# Calculated ionisation energy, electron affinity and band gap of films with (110) faces that contain phosphorus

The ionisation energy, electron affinity and band gap listed here for 11 films with (110) faces that contain phosphorus are calculated values (PBE0@PBE, GPAW). All crystal structures had been relaxed with PBEsol before these calculations.

| crystal | crystal structure | film | ionisation energy (eV) | electron affinity (eV) | band gap (eV) |
|---|---|---|---|---|---|
| In2PN(110) | – | 8 Å, N at the surface | 5.7 | 4.81 | 0.8 |
| In2SbP(110) | – | 8 Å, Sb at the surface | 4.9 | 3.17 | 1.7 |
| AlGaInSb2P(110) | C222_1 | 11.5 Å | 5.0 | 3.06 | 1.9 |
| ZnSnP2(110) | I-42d | 8.0 Å | 6.0 | 3.96 | 2.0 |
| Ga5As2P3(110) | – | 10 Å, As at the surface | 5.8 | 3.70 | 2.1 |
| In2AsP(110) | – | 9 Å, P at the surface | 5.8 | 3.69 | 2.1 |
| GaInP2(110) | Pmn2_1 | 7.1 Å | 5.0 | 2.88 | 2.2 |
| GaP(110) | zinc blende | 9.6 Å | 6.1 | 3.87 | 2.2 |
| InP(110) | zinc blende | 14.5 Å | 5.9 | 3.60 | 2.3 |
| AlP(110) | zinc blende | 17.4 Å | 6.5 | 4.08 | 2.5 |
| ZnGeP2(110) | I-42d | 3.8 Å | 6.5 | 3.79 | 2.7 |

Averaged over the 6 crystals that contain indium, the ionisation energy is 5.4 eV, against 6.2 eV for the rest. Crystals with a higher ionisation energy tend to have a larger band gap. The tendency fails for ZnSnP2(110) compared with GaInP2(110). Its ionisation energy is higher (6.0 eV against 5.0 eV), but its band gap is smaller (2.0 eV against 2.2 eV).